The table below lists the longitudinal speed of sound, volume per atom, shear modulus and bulk modulus of 19 crystals that contain palladium. All values were calculated with PET-OMat-S in UPET 0.3.1.

\begin{tabular}{lrrrrr}
\hline
crystal & structure & longitudinal speed of sound (km/s) & volume per atom (Å³) & shear modulus (GPa) & bulk modulus (GPa) \\
\hline
Pd4PtRuBi6 & R-3 & 3.208 & 22.9 & 24 & 90 \\
FePdPt2 & Pmmm & 3.494 & 14.2 & 92 & 74 \\
CdAuPdPt & P2/m & 3.622 & 17.0 & 39 & 144 \\
Pd3Pt2 & C2/m & 4.044 & 15.4 & 41 & 196 \\
YPd3 & Cu3Au type & 4.369 & 17.6 & 48 & 120 \\
MnFePd9Pt & P3m1 & 4.380 & 15.0 & 55 & 150 \\
NaPdSi2 & Cmcm & 4.550 & 18.5 & 17 & 64 \\
PdPt3Si4 & Cc & 4.788 & 15.3 & 63 & 167 \\
Pd2SiGe & Pmn2\_1 & 4.861 & 15.8 & 45 & 134 \\
Fe2Ni3Pd3 & Pm & 4.951 & 12.9 & 55 & 166 \\
Co2Ni3Pd2Pt & Pmm2 & 4.973 & 12.7 & 84 & 172 \\
Co2NiPdGe4 & Pm & 5.006 & 14.2 & 54 & 139 \\
CoNi2PdPt & Pm & 5.011 & 12.9 & 85 & 195 \\
Fe2Ni4PdPt & Amm2 & 5.039 & 12.4 & 82 & 166 \\
NiPd2PtSi4 & Pm & 5.292 & 14.4 & 59 & 155 \\
HfCoPdSi2 & Cmme & 5.388 & 14.6 & 71 & 170 \\
PdW2B2 & Immm & 5.629 & 11.5 & 120 & 294 \\
Ni6Pd & Immm & 5.665 & 11.5 & 82 & 195 \\
ZrTiPdSi3 & Amm2 & 5.884 & 16.0 & 54 & 125 \\
\hline
\end{tabular}

Among these crystals, NaPdSi2 had the lowest bulk modulus (64 GPa) and PdW2B2 the highest (294 GPa). On the whole, the volume per atom decreased as the bulk modulus increased, so that crystals with a higher bulk modulus mostly had a smaller volume per atom. A comparison of Pd3Pt2 and Fe2Ni3Pd3 gave a contrary result: Pd3Pt2 had a higher bulk modulus (196 GPa, against 166 GPa for Fe2Ni3Pd3), but its volume per atom was larger (15.4 Å³, against 12.9 Å³). Another exception involved CdAuPdPt and FePdPt2. Although CdAuPdPt had the higher bulk modulus, at 144 GPa against 74 GPa for FePdPt2, its volume per atom of 17.0 Å³ was larger than the 14.2 Å³ found for FePdPt2.